**Volume per atom, transverse speed of sound, longitudinal speed of sound and estimated Vickers hardness for a set of crystals that contain germanium**

Using GFN1-xTB in tblite, we obtain the volume per atom, transverse speed of sound, longitudinal speed of sound and estimated Vickers hardness of 9 crystals that contain germanium. The table below lists the results.

```
crystal     structure  volume per atom (Å³)  transverse speed of sound (km/s)  longitudinal speed of sound (km/s)  estimated Vickers hardness (GPa)
SiGe7Sn4         P3m1                 26.66                             1.750                                 4.1                               2.4
Si9Ge2Sn         Fmm2                 24.18                             3.183                                 6.3                               4.5
Si5Ge2Sn2C         Cm                 21.21                             2.930                                 5.7                               5.4
SiGe8Sn3         P31m                 25.94                             2.236                                 4.4                               3.9
Si2Ge3Sn         P3m1                 24.71                             2.625                                 5.0                               4.6
Si4Ge5Sn          I-4                 23.85                             2.966                                 5.5                               5.5
SiGeC6          P-4m2                  8.42                             7.011                                11.7                              31.6
Si6Ge5Sn           Cm                 23.62                             3.030                                 5.7                               5.3
Si6GeSn5           Cm                 26.27                             2.407                                 4.9                               3.8
```

Crystals with a larger volume per atom tend to have a lower estimated Vickers hardness, though the relation is not strict. Compared with Si9Ge2Sn, Si2Ge3Sn has a larger volume per atom, 24.71 Å³ against 24.18 Å³, but an estimated Vickers hardness that is higher, 4.6 GPa against 4.5 GPa. The volume per atom is largest for SiGe7Sn4, at 26.66 Å³, and smallest for SiGeC6, at 8.42 Å³.